Crystals of four elements compared by formation energy, density and volume per atom

I calculated the formation energy, density and volume per atom for 17 crystals of four elements with rev-vdW-DF2, using VASP, and put the results in the table below. The mean atomic mass is taken from the formula, not from any of the calculations.

| crystal | structure | formation energy (eV/atom) | mean atomic mass (u) | density (g/cm³) | volume per atom (Å³) |
|---|---|---|---|---|---|
| TiW3Te3Se5 | P3m1 | -0.461 | 114.8 | 8.416 | 22.64 |
| WMo3Te6S2 | Pm | -0.381 | 108.5 | 7.628 | 23.61 |
| ZrMoTe3Se | P3m1 | -0.608 | 108.2 | 6.804 | 26.40 |
| MnGa2GeTe5 | P3m1 | -0.142 | 100.6 | 6.306 | 26.48 |
| Au2SnPbS5 | P3m1 | -0.213 | 97.8 | 7.627 | 21.29 |
| Ge2Sb4Te5S3 | Pm | -0.164 | 97.6 | 5.728 | 28.30 |
| WMoSnSe6 | P3m1 | -0.259 | 96.9 | 7.236 | 22.24 |
| ReW3Se3S5 | P3m1 | -0.675 | 94.6 | 8.352 | 18.80 |
| MoSn3Se6S2 | P3m1 | -0.209 | 82.5 | 5.910 | 23.18 |
| GePbCO | P3m1 | -0.095 | 77.0 | 7.875 | 16.23 |
| MnWSe2S2 | P3m1 | -0.616 | 76.8 | 6.939 | 18.38 |
| TiSn2Se3S3 | P3m1 | -0.677 | 68.7 | 4.922 | 23.18 |
| Ga2B3SbAs6 | P3m1 | 0.240 | 61.9 | 5.810 | 17.70 |
| NaGaSeS | R3m | -0.818 | 50.9 | 4.143 | 20.41 |
| Zr3Si3Ge2C4 | P3m1 | 0.018 | 45.9 | 4.797 | 15.90 |
| CoNiN2Cl2 | Amm2 | 0.219 | 36.1 | 4.308 | 13.91 |
| Al2B4PN5 | Amm2 | -0.607 | 16.5 | 2.520 | 10.88 |

At the top end for volume per atom is Ge2Sb4Te5S3 with 28.30 Å³. At the bottom is Al2B4PN5 with 10.88 Å³. Broadly, the crystals with a larger volume per atom are the ones with a higher mean atomic mass, though there are exceptions.

It doesn't hold for Ge2Sb4Te5S3 and TiW3Te3Se5. With 28.30 Å³ against 22.64 Å³, Ge2Sb4Te5S3 has the larger volume per atom of the two, yet its mean atomic mass (97.6 u) is lower than that of TiW3Te3Se5 (114.8 u). Split the table by whether the crystals contain tellurium: the 5 that do average 25.49 Å³ in volume per atom, the others 18.51 Å³.